### Calculated ionisation energy and surface energy of films with (010) faces

For each of 18 films with (010) faces, the file records the ionisation energy and surface energy as calculated with PBEsol using VASP.

| crystal | crystal structure | film | ionisation energy (eV) | surface energy (J/m²) |
|---|---|---|---|---|
| SiGeO4(010) | P2_1/c | 8.6 Å | 8.45 | 1.16 |
| HfZn2SnO6(010) | P2_1/c | 5.4 Å | 6.34 | 1.17 |
| MgSiP2(010) | Pna2_1 | 4.0 Å | 5.95 | 0.72 |
| Al3Ga2InN6(010) | Cm | 4.8 Å | 5.70 | 2.15 |
| Cd4Te2SeS(010) | Cm | 8.8 Å | 5.52 | 0.26 |
| InAlN2(010) | Cm | 6.6 Å | 5.47 | 1.71 |
| BaAg2SnS4(010) | I222 | 10.7 Å | 5.33 | 0.27 |
| AlInAsP(010) | Cc | 12.2 Å | 5.31 | 0.74 |
| Al3In2As4P(010) | Imm2 | 4.1 Å | 5.29 | 0.60 |
| Al2In2AsN3(010) | Cm | 5.3 Å | 5.09 | 1.07 |
| Cu2BrCl(010) | Pmc2_1 | 6.6 Å | 5.06 | 0.02 |
| Mg2ZnO3(010) | Immm | 8.5 Å | 5.03 | 0.93 |
| NaBiS2(010) | Fdd2 | 11.6 Å | 4.93 | 0.32 |
| TlBS3(010) | P2_1/c | 17.6 Å | 4.75 | 0.08 |
| As2Te2S(010) | Cm | 5.9 Å | 4.44 | 0.33 |
| Mg3NiC4(010) | Immm | 8.6 Å | 3.93 | 1.12 |
| YSc2AlInN5(010) | Imm2 | 4.6 Å | 3.82 | 0.98 |
| Lu3InN4(010) | C2/m | 6.7 Å | 3.82 | 2.32 |

There is no discernible trend connecting surface energy with ionisation energy in this set. SiGeO4(010) (1.16 J/m²) and HfZn2SnO6(010) (1.17 J/m²) are almost matched in surface energy, yet their ionisation energy differs noticeably, at 8.45 eV and 6.34 eV respectively.